## Computed mean nearest-neighbour distance, density and net spin moment per atom of crystals of space group P-3m1

Listed here are 6 crystals of space group P-3m1 together with their mean nearest-neighbour distance, density and net spin moment per atom, each obtained from an r2SCAN calculation in GPAW.

```
crystal	mean nearest-neighbour distance (Å)	density (g/cm³)	net moment per atom (μB)
Al3Co	2.5336	4.15	0.2
K2IrF6	2.1265	4.90	0.1
Ti2CrN3	2.0931	5.62	0.4
Fe8Ni3Cu	2.5170	8.09	2.1
Co5Pd	2.4857	9.46	1.6
HfCrN2	2.1756	10.08	0.6
```

The highest density in the set belongs to HfCrN2 (10.08 g/cm³), and the lowest belongs to Al3Co (4.15 g/cm³). There is a broad tendency for the density to follow the net spin moment per atom, so that a larger net spin moment per atom mostly comes with a higher density. Among the crystals that break the pattern are Fe8Ni3Cu and HfCrN2, where a larger net spin moment per atom for Fe8Ni3Cu (2.1 μB against 0.6 μB) goes with a lower density (8.09 g/cm³ against 10.08 g/cm³).